**Table of ionisation energy, band gap and electron affinity for films that contain oxygen**

The data set covers 9 films that contain oxygen. For each of them the ionisation energy, band gap and electron affinity were calculated in SIESTA with LDA, and the results are listed in the table. The crystal structures used here had already been relaxed with r2SCAN before these calculations were run.

```
crystal	crystal structure	film	ionisation energy (eV)	band gap (eV)	electron affinity (eV)
ZrO2(101)	P4_2/nmc	14.7 Å	6.914	3.482	3.433
ZrTiO4(110)	C2/m	3.7 Å	7.537	3.708	3.829
SiO2(100)	rutile	10.5 Å	8.782	4.651	4.131
KTcO4(001)	I4_1/a	12.6 Å	7.688	3.353	4.335
GeO2(101)	rutile	4.8 Å	8.265	3.299	4.966
Na3BiO4(100)	I-42m	10.5 Å	5.822	0.840	4.981
Ag2SO4(010)	Fddd	14.2 Å	6.287	1.194	5.092
In2O3(001)	C2/m	13.2 Å	6.747	0.612	6.135
TaRhO4(110)	I4_1md	9.5 Å	6.672	0.293	6.378
```

Looking at the electron affinity and the band gap side by side, one tends to fall as the other rises: a larger electron affinity mostly comes with a smaller band gap. Set against ZrO2(101), SiO2(100) breaks the pattern: with 4.131 eV its electron affinity is larger than the 3.433 eV of ZrO2(101), but with 4.651 eV its band gap is larger than the 3.482 eV of ZrO2(101). Although the electron affinity of GeO2(101) is close to that of Na3BiO4(100), at 4.966 eV compared with 4.981 eV, the two crystals have clearly different band gaps, 3.299 eV for GeO2(101) and 0.840 eV for Na3BiO4(100).